### Calculated lattice parameter b and lattice parameter c for crystals of space group F222

For 14 crystals of space group F222 I have put together the lattice parameter b and lattice parameter c below. None of these numbers are measured. They come from PBE calculations run in GPAW 26.7.0. The mean atomic mass column did not need any calculation, since it comes straight from the chemical formula.

```
crystal     mean atomic mass (u)    b (Å)   c (Å)
VSiGe                         51   8.2846   8.564
Al4WMo                        65   8.3461   8.972
HfTaSi4                       79   8.5017   8.803
HfNbSi4                       64   8.5089   8.809
TaNbSi4                       64   8.5129   8.686
TiPtSi                        90   8.5208   8.827
ZrNbSi4                       49   8.5300   8.832
TiVGe4                        65   8.5504   8.737
ZrHfSi4                       64   8.6683   8.955
TiTaGe4                       87   8.6989   8.876
Sc2Ta2GaAs                    99   8.9227   9.311
ZnCdP4                        50  10.3925  11.042
ZnCdAs4                       80  10.9334  11.490
ZnCdBi4                      169  12.3585  12.642
```

The lattice parameter b and the lattice parameter c mostly move together in this table, with a larger lattice parameter b usually meaning a larger lattice parameter c. An example that does not fit is TiVGe4, whose lattice parameter b of 8.5504 Å is larger than the 8.3461 Å of Al4WMo, while its lattice parameter c, at 8.737 Å, is smaller than the 8.972 Å of Al4WMo. Of the crystals in the table, ZnCdBi4 has the largest lattice parameter b (12.3585 Å) and VSiGe the smallest lattice parameter b (8.2846 Å).